For this table we calculated the band gaps of 12 crystals with the rock-salt structure, using r2SCAN as implemented in VASP. The geometries going into these calculations come from a prior relaxation with PBEsol. The mean atomic mass is not a calculated result. It follows directly from the formula.

| crystal | band gap (eV) | mean atomic mass (u) |
|---|---|---|
| LiH | 3.647 | 4.0 |
| MgO | 5.574 | 20.2 |
| CaO | 4.214 | 28.0 |
| CaS | 2.747 | 36.1 |
| MgSe | 2.464 | 51.6 |
| RbF | 6.422 | 52.2 |
| NbN | 0.000 | 53.5 |
| CaSe | 2.433 | 59.5 |
| CaTe | 1.839 | 83.8 |
| ZnTe | 0.000 | 96.5 |
| SnSe | 0.000 | 98.8 |
| HgTe | 0.000 | 164.1 |

The band gap mostly runs against the mean atomic mass: when the mean atomic mass is higher, the band gap is usually smaller. The trend does not hold for RbF and LiH. RbF has a higher mean atomic mass than LiH (52.2 u and 4.0 u). Its band gap of 6.422 eV is still larger than the 3.647 eV of LiH. MgSe and RbF have nearly the same mean atomic mass (51.6 u and 52.2 u), but their band gaps clearly differ: 2.464 eV against 6.422 eV.